**A table of formation energy, band gap on the k-point mesh and net spin moment per atom for crystals of space group Imm2**

For this exercise we took 15 crystals of space group Imm2 and calculated their formation energy, band gap on the k-point mesh and net spin moment per atom with PBE+U, using VASP. The results are in the table. A gap below 0.1 eV counts as zero.

```
crystal      formation energy (eV/atom)  gap on the k-point mesh (eV)  net moment per atom (μB)
Sr4TiCr2O10                      -2.952                           0.7                      0.23
GdMn2Co9Ni                       -0.019                           0.0                      0.99
EuY2Pt3Ge3                       -1.027                           0.0                      0.78
NaLiMn2F7                        -2.913                           0.3                      0.82
TaNbFe2O8                        -2.564                           2.1                      0.00
ZnFe4NiO8                        -1.640                           2.2                      0.14
Cs2Cr2P2O7                       -2.106                           1.1                      0.46
Cs2Mn2Sb2O7                      -1.812                           0.0                      0.61
MnCr4FeO8                        -2.252                           2.5                      0.07
Ni2W2Pb4O13                      -1.653                           0.0                      0.25
CsVGaO4                          -2.312                           1.6                      0.00
Na2Fe2F7                         -2.798                           1.6                      0.09
MgFe5O8                          -1.886                           1.7                      0.29
Rb2Fe2As2O7                      -1.818                           2.8                      0.00
VTlCu6O8                         -0.720                           0.0                      0.23
```

- We split the table into two groups. The 6 crystals that contain iron had a mean band gap on the k-point mesh of 2.1 eV, and the rest had a mean of 0.4 eV.
- When we sorted the crystals by band gap on the k-point mesh, the net spin moment per atom mostly went the other way: where the band gap on the k-point mesh was larger, the net spin moment per atom was usually smaller.
- Not all crystals followed this. Compared with CsVGaO4, ZnFe4NiO8 had a larger band gap on the k-point mesh, 2.2 eV against 1.6 eV, and still a larger net spin moment per atom, 0.14 μB against 0.00 μB.